We calculated the effective electron mass and formation energy of 12 crystals of four elements. The method was r2SCAN. The calculations ran in VASP. The mean atomic mass comes from the formula alone. No calculation was needed for it.

```
crystal              electron mass (mₑ)  mean atomic mass (u)  formation energy (eV/atom)
BaSc2ZrO6 (P4/mmm)                 0.84                 41.45                     -3.2052
Zr2SiSnO8 (I-4m2)                  0.76                 38.10                     -2.9896
YAl2InN4 (C2/m)                    0.52                 39.21                     -1.0579
Cs3Mg3BrCl8 (Cm)                   0.42                 55.68                     -2.2323
Zn4Si3SnP8 (C2)                    0.40                 44.52                     -0.3533
HfSi2GeO8 (Immm)                   0.40                 36.27                     -2.7498
La2ScAlSe6 (P4/mmm)                0.38                 82.36                     -1.5720
Zn2Cd2SnTe5 (Cc)                   0.29                111.23                     -0.4199
SrCd2AsP (P4mm)                    0.25                 83.67                     -0.6031
ZnAg2SiS4 (I-42m)                  0.23                 54.68                     -0.5873
Ga2InBN4 (P3m1)                    0.20                 40.14                     -0.3004
MgZn4CdTe6 (Cm)                    0.13                 96.99                     -0.6276
```

BaSc2ZrO6 has the largest effective electron mass, with 0.84 mₑ. MgZn4CdTe6 has the smallest, with 0.13 mₑ. Compare the effective electron mass with the formation energy. Where the effective electron mass is larger, the formation energy tends to be lower.

An exception is Zn4Si3SnP8. Its effective electron mass of 0.40 mₑ is larger than the 0.13 mₑ of MgZn4CdTe6. Its formation energy of -0.3533 eV/atom is higher than the -0.6276 eV/atom of MgZn4CdTe6. Compare YAl2InN4 with HfSi2GeO8. The effective electron mass is 0.52 mₑ for YAl2InN4 and 0.40 mₑ for HfSi2GeO8. YAl2InN4 thus has the larger effective electron mass. Its formation energy is nevertheless higher, with -1.0579 eV/atom versus -2.7498 eV/atom. This is another exception. The mean effective electron mass is 0.67 mₑ for the 3 crystals that contain oxygen. It is 0.31 mₑ for the others.